### Results for crystals of three elements: minimum direct gap and volume per atom

The table lists the minimum direct gap and volume per atom of 13 crystals of three elements, which we calculate with revPBE in SIESTA. The column of mean atomic masses needs no calculation, since the formula fixes it.

\begin{tabular}{lrrrr}
\hline
crystal & structure & minimum direct gap (eV) & volume per atom (Å³) & mean atomic mass (u) \\
\hline
NbTl3Se4 & I-43m & 2.194 & 34.1 & 127.74 \\
MgCd3Te4 & P3m1 & 0.947 & 37.5 & 108.99 \\
Cd2TeSe & P3m1 & 0.262 & 34.6 & 107.85 \\
CsAuF2 & R-3m & 0.688 & 21.3 & 91.97 \\
CsAgF2 & R-3m & 2.291 & 21.5 & 69.69 \\
PbTiO3 & R32 & 0.668 & 14.3 & 60.61 \\
LaScO3 & cubic perovskite & 2.878 & 13.8 & 46.37 \\
SrPdF4 & I4/mcm & 0.956 & 16.5 & 45.01 \\
TiWO5 & I4mm & 0.668 & 18.0 & 44.53 \\
GeSnO4 & F-43m & 1.037 & 26.4 & 42.56 \\
ZrSiC2 & P6\_3mc & 0.991 & 13.7 & 35.83 \\
CaSnF6 & R-3 & 4.957 & 17.6 & 34.10 \\
CaTiO3 & Pnma & 2.374 & 11.6 & 27.19 \\
\hline
\end{tabular}

We see mean atomic mass and volume per atom move together in most rows: a crystal with a higher mean atomic mass usually has a larger volume per atom. PbTiO3 and GeSnO4 go against this tendency. The mean atomic mass of PbTiO3 is higher (60.61 u against 42.56 u), yet its volume per atom is smaller (14.3 Å³ against 26.4 Å³). MgCd3Te4 has the largest volume per atom in the table, 37.5 Å³, and CaTiO3 has the smallest volume per atom, 11.6 Å³. The mean volume per atom comes to 14.6 Å³ for the 3 crystals that contain titanium and to 23.7 Å³ for the others.